### Calculated net spin moments per atom for crystals of space group C2/m that contain sulfur

The net spin moments per atom tabulated here were calculated for 6 crystals of space group C2/m that contain sulfur. The calculations used r2SCAN and were run in VASP 6.6.1. Each structure had already been relaxed with PBEsol, and these calculations were performed on the resulting geometries. The column for mean atomic mass follows from each formula alone and is independent of the calculations.

| crystal | mean atomic mass (u) | net moment per atom (μB) |
|---|---|---|
| CoNi2Sn2S2 | 68.3 | 0.215 |
| Cr2NiS4 | 41.6 | 0.930 |
| MnCr2S4 | 41.0 | 0.143 |
| V3S4 | 40.2 | 0.286 |
| NaVS2 | 34.5 | 0.000 |
| LiCrS2 | 30.8 | 0.000 |

Taken as a whole, the table suggests that a larger net spin moment per atom usually accompanies a higher mean atomic mass. An exception is CoNi2Sn2S2 compared with Cr2NiS4: although the mean atomic mass of CoNi2Sn2S2 is higher (68.3 u against 41.6 u), its net spin moment per atom is smaller (0.215 μB against 0.930 μB). Cr2NiS4 and MnCr2S4 have almost the same mean atomic mass (41.6 u and 41.0 u) but a clearly different net spin moment per atom (0.930 μB and 0.143 μB).